## Maximum zone-centre phonon frequency without LO shift and formation energy for crystals that contain aluminium

The table below lists 6 crystals that contain aluminium with their maximum zone-centre phonon frequency without LO shift and formation energy. All values were calculated with r2SCAN in VASP.

| crystal | structure | max. phonon at Γ, no LO shift (cm⁻¹) | formation energy (eV/atom) |
|---|---|---|---|
| ScAl2InN4 | P2/m | 680.01 | -1.1629 |
| SrLaAlO4 | I4mm | 666.40 | -3.5041 |
| AlMo | Cmmm | 367.99 | -0.1618 |
| Al2O3 | R-3c | 762.01 | -3.3746 |
| Al2Cu | CdI2 type | 355.89 | -0.0991 |
| Al3SbAs2 | I-4m2 | 374.86 | -0.4733 |

If you compare pairs of crystals, the one with the higher maximum zone-centre phonon frequency without LO shift mostly has the lower formation energy. Compare ScAl2InN4 with SrLaAlO4: ScAl2InN4 has a higher maximum zone-centre phonon frequency without LO shift (680.01 cm⁻¹ versus 666.40 cm⁻¹), and still its formation energy of -1.1629 eV/atom is higher than the -3.5041 eV/atom of SrLaAlO4. Among these crystals, Al2Cu has the highest formation energy (-0.0991 eV/atom) and SrLaAlO4 the lowest (-3.5041 eV/atom).